**The mean nearest-neighbour distance and Fermi velocity of crystals that contain zirconium**

Below are the mean nearest-neighbour distance and Fermi velocity of 8 crystals that contain zirconium. None of these numbers comes from experiment. They were all calculated in Quantum ESPRESSO at the revPBE level.

| crystal | structure | mean nearest-neighbour distance (Å) | mean Fermi velocity (×10⁵ m/s) |
|---|---|---|---|
| ZrN | rock salt | 2.30 | 10.002 |
| ZrC | rock salt | 2.36 | 5.659 |
| ZrS | rock salt | 2.62 | 7.791 |
| ZrRu | CsCl type | 2.84 | 5.873 |
| Zr3Si | Cu3Au type | 3.06 | 3.393 |
| Zr3Al | Cu3Au type | 3.11 | 3.126 |
| ZrHf | WC type | 3.18 | 3.160 |
| Zr3Hf | Cu3Au type | 3.21 | 4.211 |

Now compare Fermi velocity and mean nearest-neighbour distance. Crystals with a higher Fermi velocity mostly have a smaller mean nearest-neighbour distance. This is a tendency, not a strict rule. The trend does not hold for every pair. Compare Zr3Hf with Zr3Al. The Fermi velocity of Zr3Hf is 4.211 ×10⁵ m/s, that of Zr3Al is 3.126 ×10⁵ m/s. But the mean nearest-neighbour distance of Zr3Hf is larger, at 3.21 Å against 3.11 Å. In this set, Zr3Hf has the largest mean nearest-neighbour distance: 3.21 Å. ZrN lies at the other end, with 2.30 Å.